# Young's modulus and minimum direct gap of crystals of space group Pmn2_1

The table below gives the Young's modulus and minimum direct gap of 6 crystals of space group Pmn2_1. I calculated all values with PBEsol in Quantum ESPRESSO.

| crystal | Young's modulus (GPa) | minimum direct gap (eV) |
|---|---|---|
| GaInN2 | 194.8 | 0.41 |
| B2PN | 472.1 | 0.63 |
| GaHO2 | 256.6 | 3.45 |
| AlHO2 | 355.9 | 6.01 |
| GaInS2 | 61.6 | 1.65 |
| FeSeS | 279.4 | 1.05 |

The minimum direct gap does not follow the Young's modulus in any evident way here. The Young's modulus ranges from 61.6 GPa for GaInS2 to 472.1 GPa for B2PN. The 3 crystals that contain gallium have a mean Young's modulus of 171.0 GPa, and the others one of 369.1 GPa.